This table holds the calculated density of states near the Fermi level and maximum atomic spin moment of 13 crystals of space group P4/mmm. The calculations were done in VASP 6.6.1 at the LDA level.

\begin{tabular}{lrr}
\hline
crystal & DOS within 0.2 eV of the Fermi level (states/eV per atom) & max. spin moment of an atom (μB) \\
\hline
TiMnPb2O6 & 0.16 & 2.5 \\
Ba2TiMnO6 & 0.18 & 2.5 \\
La2TiFeO6 & 0.39 & 0.9 \\
La2ScFeS6 & 0.62 & 2.0 \\
MgTiPt2 & 0.64 & 0.0 \\
La2ScFeSe6 & 0.75 & 2.0 \\
VMoN2 & 0.80 & 0.0 \\
FeCo2Cu & 0.86 & 2.5 \\
TiZnAu6 & 0.93 & 0.0 \\
NaMn6ZnN2 & 0.98 & 2.5 \\
FeCo2Pd & 1.01 & 2.6 \\
ScTa2Fe & 1.05 & 0.6 \\
MnFeCo6 & 1.55 & 2.0 \\
\hline
\end{tabular}

Looking at the density of states near the Fermi level column, the values range from 0.16 states/eV per atom for TiMnPb2O6 up to 1.55 states/eV per atom for MnFeCo6. If you sort the crystals by density of states near the Fermi level, the maximum atomic spin moment does not rise or fall in any clear pattern.